This table gives band gap, ionisation energy and electron affinity for 7 films with (010) faces. They were computed in GPAW at the PBE0@PBE level. Geometries were taken from a prior relaxation with PBEsol.

| crystal | crystal structure | film | band gap (eV) | ionisation energy (eV) | electron affinity (eV) |
|---|---|---|---|---|---|
| SnS(010) | Pnma | 8.0 Å | 2.3 | 5.9 | 3.6 |
| Ca2ZrSnS6(010) | P2_1/c | 10.5 Å | 2.5 | 7.0 | 4.5 |
| Ga3InP4(010) | Cm | 7.8 Å | 2.6 | 6.1 | 3.5 |
| LiGaS2(010) | Pna2_1 | 3.9 Å | 5.0 | 7.7 | 2.7 |
| MgSiN2(010) | Pna2_1 | 12.9 Å | 5.0 | 6.8 | 1.8 |
| BaCSNCl(010) | P2_1/m | 4.6 Å | 6.1 | 7.6 | 1.5 |
| AlHO2(010) | Pnma | 7.1 Å | 6.4 | 8.3 | 1.9 |

- Of all entries, Ca2ZrSnS6(010) has the largest electron affinity (4.5 eV) and BaCSNCl(010) the smallest (1.5 eV).
- Crystals with a larger band gap mostly have a smaller electron affinity.
- The tendency does not hold for Ca2ZrSnS6(010) and SnS(010). Although the band gap of Ca2ZrSnS6(010), 2.5 eV, is larger than that of SnS(010), 2.3 eV, its electron affinity of 4.5 eV is larger than the 3.6 eV of SnS(010).